The table lists the Poisson's ratio, lattice parameter c and elastic constant C44 of 6 crystals of space group P-31m, which we calculate with PET-MAD-S 1.6 in UPET.

```
crystal	Poisson's ratio	c (Å)	C44 (GPa)
Nb2PbO6	0.32	5.32	36.3
Ta2N	0.30	4.93	146.0
Ta2C	0.27	4.90	170.2
Zr10AlGaSb6	0.26	5.87	51.6
Zr10AlGaSi6	0.24	5.67	70.2
Zr10AlGaPb6	0.23	5.96	53.7
```

Where the lattice parameter c is larger, the Poisson's ratio is usually lower. Nb2PbO6 and Ta2C run against this tendency: Nb2PbO6 has the larger lattice parameter c of the two (5.32 Å against 4.90 Å), yet its Poisson's ratio, 0.32, is higher than that of Ta2C, 0.27. For the 3 crystals that contain zirconium, the mean Poisson's ratio is 0.24, while the remaining crystals average 0.30. The Poisson's ratio reaches its maximum for Nb2PbO6 (0.32) and its minimum for Zr10AlGaPb6 (0.23). Whether all of these crystals can be made lies beyond what such calculations show, and some are known only on paper.